## Table of density of states near the Fermi level and volume per atom for crystals that contain nickel

The values below were calculated, not measured. They cover density of states near the Fermi level and volume per atom for 9 crystals that contain nickel and were obtained with MS-PBEl in VASP. The mean atomic mass came from the formula, not from the calculations.

| crystal | structure | DOS within 0.2 eV of the Fermi level (states/eV per atom) | volume per atom (Å³) | mean atomic mass (u) |
|---|---|---|---|---|
| CoNiO2 | R-3m | 0.213 | 9.6 | 37 |
| Zn2Ni6C | Fm-3m | 0.217 | 10.5 | 55 |
| AlNi | CsCl type | 0.414 | 11.9 | 43 |
| Ni3Si | Cu3Au type | 0.551 | 10.4 | 51 |
| FeNiSb | P-62m | 0.623 | 15.1 | 79 |
| CoNiSe2 | R-3m | 0.627 | 18.2 | 69 |
| In2Ni6C | Fm-3m | 0.653 | 11.8 | 66 |
| Ni6Cu2C | Fm-3m | 0.990 | 10.3 | 55 |
| InNi3 | I4/mmm | 1.502 | 12.6 | 73 |

At the top of the range in volume per atom stood CoNiSe2 with 18.2 Å³, and at the bottom CoNiO2 with 9.6 Å³. In most pairs of crystals, the one with the higher mean atomic mass also had the larger volume per atom. Against this tendency, Ni6Cu2C had a higher mean atomic mass than AlNi (55 u and 43 u) but a smaller volume per atom (10.3 Å³ and 11.9 Å³).